Here the Young's modulus, longitudinal speed of sound and volume per atom of 9 crystals of space group Pm are shown. Each value was calculated in UPET 0.3.1, with PET-OMAD-S as the method.

```
crystal        Young's modulus (GPa)  longitudinal speed of sound (km/s)  volume per atom (Å³)
Ge5Pb3                            37                                 2.9                  28.2
GaInSeS                           50                                 3.2                  22.6
Al2Ga3In5Sb10                     58                                 3.7                  31.6
AlIn3As3P                         73                                 4.4                  26.1
Si5Ge6Sn                          98                                 5.3                  22.3
Si7Ge                            121                                 7.3                  20.3
TiNb2CN2                         331                                 7.9                  11.1
Zr5Hf3C2N6                       363                                 6.7                  11.9
Al2GaB5N8                        426                                11.3                   7.7
```

The highest Young's modulus in the table is found for Al2GaB5N8 (426 GPa), and the lowest Young's modulus for Ge5Pb3 (37 GPa). In general, the Young's modulus tends to be higher where the longitudinal speed of sound is higher. This is a tendency, not a strict rule. Not all crystals follow the trend, as Si7Ge and Zr5Hf3C2N6 show. The longitudinal speed of sound is higher for Si7Ge (7.3 km/s versus 6.7 km/s), but the Young's modulus of Si7Ge, 121 GPa, is lower than that of Zr5Hf3C2N6, 363 GPa. The 3 crystals that contain nitrogen have a mean Young's modulus of 373 GPa. For the others, a mean of 73 GPa is found.